A comparison of surface energy, minimum direct gap, electron affinity and ionisation energy for films that contain gallium

The table below lists the surface energy, minimum direct gap, electron affinity and ionisation energy of 15 films that contain gallium, all of which were calculated with PBEsol in VASP.

| crystal | crystal structure | film | surface energy (J/m²) | minimum direct gap (eV) | electron affinity (eV) | ionisation energy (eV) |
|---|---|---|---|---|---|---|
| GaAlN2(11-20) | R3m | 9.4 Å | 2.18 | 2.2 | 3.7 | 5.74 |
| Al4GaAs5(100) | Imm2 | 6.0 Å | 0.84 | 0.5 | 5.1 | 5.30 |
| Ga3Sb2As(110) | Cmc2_1 | 4.1 Å | 0.46 | 1.7 | 3.8 | 5.30 |
| AlGa4Sb2As3(11-20) | R3m | 4.1 Å | 0.49 | 1.5 | 3.8 | 5.14 |
| AlGaInAs3(11-20) | P3m1 | 6.2 Å | 0.68 | 0.6 | 4.8 | 5.13 |
| AlGa3As3P(010) | Cm | 9.9 Å | 0.76 | 1.1 | 4.4 | 5.12 |
| AlGa2As3(11-20) | P3m1 | 10.1 Å | 0.73 | 1.1 | 4.4 | 5.07 |
| AlGaAsN(11-20) | R3m | 7.1 Å | 0.31 | 0.4 | 4.6 | 4.99 |
| AlGa2InSb4(11-20) | P3m1 | 6.6 Å | 0.48 | 0.5 | 4.5 | 4.96 |
| Ga2InAsP2(010) | Imm2 | 8.0 Å | 0.72 | 1.1 | 4.2 | 4.95 |
| AlGa2Sb2As(010) | Imm2 | 4.2 Å | 0.51 | 1.0 | 3.9 | 4.94 |
| GaInSb2(100) | Pmn2_1 | 6.7 Å | 0.43 | 0.9 | 4.4 | 4.91 |
| GaIn2Sb3(11-20) | P3m1 | 4.5 Å | 0.39 | 1.3 | 3.8 | 4.84 |
| SrLaGaO4(100) | I4mm | 3.8 Å | 0.93 | 3.0 | 1.8 | 4.64 |
| Sc2GaN3(110) | I4/mmm | 4.4 Å | 1.13 | 1.2 | 2.6 | 3.84 |

The two ends of the range of minimum direct gap are SrLaGaO4(100), with the largest minimum direct gap of 3.0 eV, and AlGaAsN(11-20), with the smallest minimum direct gap of 0.4 eV. The electron affinity and the minimum direct gap appear to be inversely linked, since a larger electron affinity generally comes with a smaller minimum direct gap in this set. Not all crystals fit this pattern, as the case of Ga3Sb2As(110) and Sc2GaN3(110) shows: the electron affinity of Ga3Sb2As(110) is larger (3.8 eV against 2.6 eV), while its minimum direct gap is larger (1.7 eV against 1.2 eV). The same kind of deviation also appears for AlGa3As3P(010) and AlGa2Sb2As(010). Although AlGa3As3P(010) has the larger electron affinity, with 4.4 eV compared to 3.9 eV for AlGa2Sb2As(010), its minimum direct gap is larger, at 1.1 eV against 1.0 eV.